## Summary of surface energy, minimum direct gap, ionisation energy and electron affinity for films with (11-20) faces

The surface energy, minimum direct gap, ionisation energy and electron affinity of 9 films with (11-20) faces were calculated with VASP at the LDA level and are collected in the table.

| crystal | crystal structure | film | surface energy (J/m²) | minimum direct gap (eV) | ionisation energy (eV) | electron affinity (eV) |
|---|---|---|---|---|---|---|
| Pb2TeSe(11-20) | R-3m | 4.4 Å | 0.34 | 1.24 | 4.9 | 3.734 |
| BaCa2Sb2(11-20) | P-3m1 | 5.1 Å | 0.63 | 1.37 | 3.9 | 2.620 |
| LiZnSb(11-20) | P6_3mc | 8.7 Å | 0.64 | 0.87 | 4.2 | 3.576 |
| AlInAsP(11-20) | R3m | 4.0 Å | 0.64 | 1.95 | 5.7 | 3.938 |
| Ba2PCl(11-20) | R-3m | 6.8 Å | 0.75 | 0.47 | 3.1 | 2.725 |
| Al3GaAsP3(11-20) | R3m | 5.8 Å | 1.06 | 0.32 | 5.7 | 5.357 |
| Mg3ZnO4(11-20) | P3m1 | 8.0 Å | 1.50 | 2.31 | 5.6 | 3.330 |
| GaInN2(11-20) | P3m1 | 8.3 Å | 1.57 | 0.79 | 5.7 | 4.881 |
| InN(11-20) | wurtzite | 5.2 Å | 1.68 | 0.35 | 5.5 | 5.130 |

The mean ionisation energy is 5.6 eV for the 3 crystals that contain indium and 4.6 eV for the others. In most cases a crystal with a larger electron affinity also has a higher ionisation energy. Not every pair fits. Pb2TeSe(11-20) has an electron affinity of 3.734 eV and Mg3ZnO4(11-20) one of 3.330 eV, yet the ionisation energy of Pb2TeSe(11-20) (4.9 eV) is lower than that of Mg3ZnO4(11-20) (5.6 eV).